**Calculation results for crystals that contain aluminium, maximum zone-centre phonon frequency without LO shift, elastic constant C33, Poisson's ratio and density**

The table covers 19 crystals that contain aluminium. Its columns give the maximum zone-centre phonon frequency without LO shift, elastic constant C33, Poisson's ratio and density. Every value comes from a calculation with PET-MAD-S 1.6 in UPET 0.3.1. These calculations do not tell whether each crystal can be made. Some of them are only hypothetical.

```
crystal             max. phonon at Γ, no LO shift (cm⁻¹)  C33 (GPa)  Poisson's ratio  density (g/cm³)
Al3AsP2 (I-4m2)                                    444.4      115.0           0.2494              2.8
Al5As2P3 (I-4m2)                                   475.4      113.5           0.2504              2.9
AlB4N5 (R3m)                                      1248.4      876.3           0.1925              3.4
TiAl (P4/mmm)                                      333.9      163.7           0.2412              3.9
Al7Sb5As2 (R3m)                                    357.7      112.3           0.2657              4.1
Ti3VAl2N2 (P3m1)                                   594.0      307.1           0.1760              4.5
Al2GaSb3 (P3m1)                                    322.9       97.5           0.2753              4.6
ScAl2In3N6 (P31m)                                  695.6      276.9           0.3080              5.4
TaVAl6 (P4/mmm)                                    384.1      280.9           0.1831              5.4
InAlN2 (P3m1)                                      782.9      353.9           0.2899              5.5
AlGa4N5 (I-4)                                      708.7      282.8           0.2510              5.6
AlGa2BiAs2 (I-4m2)                                 353.7       88.0           0.2446              5.7
AlInBiAs (P3m1)                                    341.5      104.7           0.2965              5.8
VZn2Al (P4/mmm)                                    349.6      204.8           0.2371              6.3
Al2InBi3 (P3m1)                                    299.7       82.8           0.2732              6.4
Zr2HfAl2N5 (R-3m)                                  718.5      491.1           0.2442              7.6
AlCuAg2 (I-4m2)                                    229.1      129.5           0.3991              8.4
Al5PtW2 (P4/mmm)                                   358.6      285.9           0.2948              9.6
Hf2AlCu (Heusler)                                  310.8      127.3           0.4092             10.6
```

Where the elastic constant C33 is higher, the maximum zone-centre phonon frequency without LO shift is mostly higher too. Check AlCuAg2 and AlGa2BiAs2 for yourself. AlCuAg2 has the higher elastic constant C33 (129.5 GPa, against 88.0 GPa for AlGa2BiAs2), yet its maximum zone-centre phonon frequency without LO shift (229.1 cm⁻¹) is lower than that of AlGa2BiAs2 (353.7 cm⁻¹).